Calculated c-axis lattice thermal conductivity at 300 K and minimum direct gap for crystals that contain aluminium

The table lists the c-axis lattice thermal conductivity at 300 K and minimum direct gap of 19 crystals that contain aluminium, calculated with r2SCAN in the unnamed plane-wave code. Unlike the other columns, the mean atomic mass comes from the formula alone.

| crystal | structure | c-axis lattice thermal conductivity at 300 K (W/(m K)) | minimum direct gap (eV) | mean atomic mass (u) |
|---|---|---|---|---|
| AlN | R3m | 180 | 4.852 | 20.5 |
| AlGa4N5 | I-4m2 | 78 | 2.584 | 37.6 |
| AlGa4P5 | R3m | 42 | 2.183 | 46.1 |
| ScAl5N6 | P3m1 | 38 | 3.434 | 22.0 |
| GaAl3As4 | R3m | 33 | 1.698 | 56.3 |
| Al5GaP6 | P3m1 | 32 | 2.612 | 32.5 |
| AlIn3P4 | P3m1 | 29 | 1.530 | 61.9 |
| Al3Ga2Sb5 | I-4m2 | 28 | 0.979 | 82.9 |
| AlGa3Sb4 | P3m1 | 28 | 0.451 | 90.4 |
| Al3Ga2P5 | I-4m2 | 26 | 1.958 | 37.5 |
| Al3Ga2As5 | I-4m2 | 26 | 1.620 | 59.5 |
| Al7Sb3As4 | R3m | 22 | 0.977 | 61.0 |
| Al2In3P5 | I-4m2 | 16 | 1.659 | 55.3 |
| AlGaIn2As4 | R3m | 15 | 0.438 | 78.3 |
| AlGaInSb3 | P3m1 | 13 | 0.213 | 96.1 |
| AlGa2In2As5 | I-4m2 | 13 | 0.751 | 77.1 |
| Al2GaInSb4 | P3m1 | 11 | 0.285 | 90.7 |
| AlGa2In2Sb5 | I-4m2 | 10 | 0.425 | 100.5 |
| AlAgHg2Te4 | I-42m | 1 | 0.508 | 130.8 |

AlN has the highest c-axis lattice thermal conductivity at 300 K (180 W/(m K)), while AlAgHg2Te4 has the lowest c-axis lattice thermal conductivity at 300 K (1 W/(m K)). As a tendency, a larger minimum direct gap goes with a higher c-axis lattice thermal conductivity at 300 K.

Compare Al2In3P5 with AlGa3Sb4: the minimum direct gap is 1.659 eV against 0.451 eV, so larger for Al2In3P5, while the c-axis lattice thermal conductivity at 300 K of Al2In3P5 is lower, 16 W/(m K) against 28 W/(m K). Of the entries, 3 contain nitrogen. Their mean c-axis lattice thermal conductivity at 300 K is 99 W/(m K), compared with 22 W/(m K) for the others. Whether each of these crystals can actually be made is not settled by such calculations. Some are known only on paper.